Calculated values of work function and surface energy for 13 films that contain lead follow. All runs used LDA in VASP.

| crystal | crystal structure | film | work function (eV) | surface energy (J/m²) |
|---|---|---|---|---|
| Tl3Pb(0001) | P6_3/mmc | 5.6 Å | 4.24 | 0.423 |
| SiPbO4(100) | Pmn2_1 | 4.5 Å | 7.49 | 1.386 |
| Pb3SeS2(11-20) | P-3m1 | 6.3 Å | 4.39 | 0.695 |
| TlPb(11-20) | R-3m | 8.6 Å | 3.99 | 0.524 |
| Ca2Au2Pb(100) | P4/mbm | 7.8 Å | 3.49 | 0.995 |
| PbSe(110) | rock salt | 6.4 Å | 4.53 | 0.659 |
| CoAuPb4(100) | I422 | 13.8 Å | 3.98 | 0.452 |
| Na3Pb2(010) | Cmmm | 10.6 Å | 3.24 | 0.393 |
| Pb5SeS4(100) | I4/mmm | 6.3 Å | 4.56 | 0.692 |
| Ti3Pb(0001) | P6_3/mmc | 4.7 Å | 4.44 | 1.574 |
| AlCo2Pb2(10-10) | P-3m1 | 3.5 Å | 4.58 | 1.536 |
| Si2Pb3C(100) | I-4m2 | 6.2 Å | 4.25 | 0.443 |
| SnPb4Se5(100) | I4/mmm | 6.4 Å | 4.33 | 0.635 |

- The surface energy ranges from 0.393 J/m² for Na3Pb2(010) to 1.574 J/m² for Ti3Pb(0001).
- Where the surface energy is higher, the work function is mostly larger as well.
- One exception: Ca2Au2Pb(100) has a higher surface energy than Si2Pb3C(100) (0.995 J/m² against 0.443 J/m²), while its work function is smaller (3.49 eV against 4.25 eV).